**Volume per atom, density and band gap for a set of crystals of space group R3m that contain tellurium**

Listed here are 12 crystals of space group R3m that contain tellurium together with their volume per atom, density and band gap. The calculations used vdW-DF-cx as implemented in SIESTA. The column of mean atomic mass is taken from the formulas alone.

```
crystal      volume per atom (Å³)  density (g/cm³)  band gap (eV)  mean atomic mass (u)
MgZnTeSe                   27.625             4.45            1.7                  74.1
MgCdTe2                    34.592             4.70            1.3                  98.0
Mg2Zn3Te4Se                29.067             4.77            0.8                  83.4
Mg2Cd3Te4Se                32.740             4.95            0.7                  97.5
GeTe                       27.736             5.99            0.6                 100.1
GeSb2Te3Se                 30.053             6.14            0.3                 111.1
HgPbTeSe                   36.818             6.93            0.3                 153.6
InTe                       35.833             5.62            0.2                 121.2
Sb2Te2Se                   30.937             6.20            0.2                 115.5
AgInTe2                    33.687             5.89            0.0                 119.5
In3SbTe6                   31.491             6.50            0.0                 123.2
Mg2Hg3Te4Se                32.676             6.30            0.0                 124.0
```

Mg2Zn3Te4Se 0.8 eV, Mg2Cd3Te4Se 0.7 eV, Mg2Hg3Te4Se 0.0 eV: one element steps down its group, and the band gap goes down with each step. As a rule, the entries with a higher mean atomic mass are those with a smaller band gap. HgPbTeSe and AgInTe2 go against this: HgPbTeSe has the higher mean atomic mass of the two (153.6 u against 119.5 u), yet its band gap is larger, 0.3 eV against 0.0 eV. Split by whether they contain magnesium, the crystals differ in mean band gap: 0.9 eV for those 5, 0.2 eV for the others.